**Calculated minimum optical phonon frequency, formation energy and volume per atom of crystals of three elements**

The minimum optical phonon frequency, formation energy and volume per atom of 6 crystals of three elements were calculated with rev-vdW-DF2 in VASP and are tabulated below.

| crystal | structure | min. optical phonon at Γ (cm⁻¹) | formation energy (eV/atom) | volume per atom (Å³) |
|---|---|---|---|---|
| Ge2TeSe | P4/mmm | −112.2 | −0.134 | 24.729 |
| GaInN2 | P3m1 | 103.4 | −0.230 | 13.675 |
| Ge2SeS | Pmn2_1 | 35.2 | −0.314 | 22.180 |
| PdPtS2 | R3m | 123.5 | −0.283 | 17.611 |
| B2SeC | P3m1 | 166.4 | 0.252 | 10.952 |
| MoSeS | P-3m1 | 26.2 | −0.851 | 18.922 |

A larger volume per atom tends to go with a lower minimum optical phonon frequency. The tendency does not hold for Ge2SeS and MoSeS: the volume per atom of Ge2SeS is larger (22.180 Å³ against 18.922 Å³), while its minimum optical phonon frequency is higher (35.2 cm⁻¹ against 26.2 cm⁻¹). The volume per atom ranges from 10.952 Å³ for B2SeC to 24.729 Å³ for Ge2TeSe. Imaginary phonon frequencies are listed in the table as negative values. Their presence shows that the structure is unstable in the given form.